# Calculated density and volume per atom for crystals with the fcc structure

The table below gives the density and volume per atom of 9 crystals with the fcc structure, as calculated with PBE in Quantum ESPRESSO 7.5. PBE usually gives volumes slightly larger than measured, and so densities that are slightly too low.

| crystal | density (g/cm³) | volume per atom (Å³) |
|---|---|---|
| Li | 0.57 | 20.25 |
| Al | 2.73 | 16.39 |
| Ba | 3.53 | 64.51 |
| Zn | 7.23 | 15.02 |
| Cr | 7.27 | 11.88 |
| Nb | 8.22 | 18.78 |
| Lu | 10.09 | 28.80 |
| Ta | 15.97 | 18.82 |
| W | 18.57 | 16.44 |

Within this table, the volume per atom gives no clear indication of the density. Density is obtained as the mean atomic mass divided by the volume per atom. With the mass in u and the volume in Å³, the result is multiplied by 1.6605 to give g/cm³. A clear difference in density (8.22 g/cm³ against 15.97 g/cm³) is found between Nb and Ta, even though their volumes per atom (18.78 Å³ and 18.82 Å³) are close. The volume per atom is largest for Ba (64.51 Å³) and smallest for Cr (11.88 Å³).